We calculated the density and volume per atom of 8 crystals of two elements with PBEsol, running the calculations in SIESTA 5.4.2. The table gathers the results. The mean atomic mass in the table is not a result of the calculations. It follows directly from the chemical formula.

| crystal | structure | density (g/cm³) | volume per atom (Å³) | mean atomic mass (u) |
|---|---|---|---|---|
| PtMo | WC type | 16.0 | 15.1 | 145.5 |
| TiRh | CsCl type | 8.6 | 14.5 | 75.4 |
| NbRu | P4/mmm | 10.3 | 15.6 | 97.0 |
| MnPd | P4/mmm | 9.2 | 14.5 | 80.7 |
| CuPd | CsCl type | 10.8 | 13.1 | 85.0 |
| TiPd | CsCl type | 8.3 | 15.4 | 77.1 |
| AlFe | CsCl type | 6.0 | 11.5 | 41.4 |
| TiCo | CsCl type | 7.0 | 12.7 | 53.4 |

In this table, mean atomic mass and volume per atom tend to move in the same direction, with a higher mean atomic mass in most cases pairing with a larger volume per atom. CuPd and TiPd run against this tendency. CuPd has the higher mean atomic mass of the two (85.0 u and 77.1 u), while its volume per atom is smaller (13.1 Å³ and 15.4 Å³). Of all the crystals listed, NbRu has the largest volume per atom and AlFe the smallest volume per atom, with 15.6 Å³ and 11.5 Å³.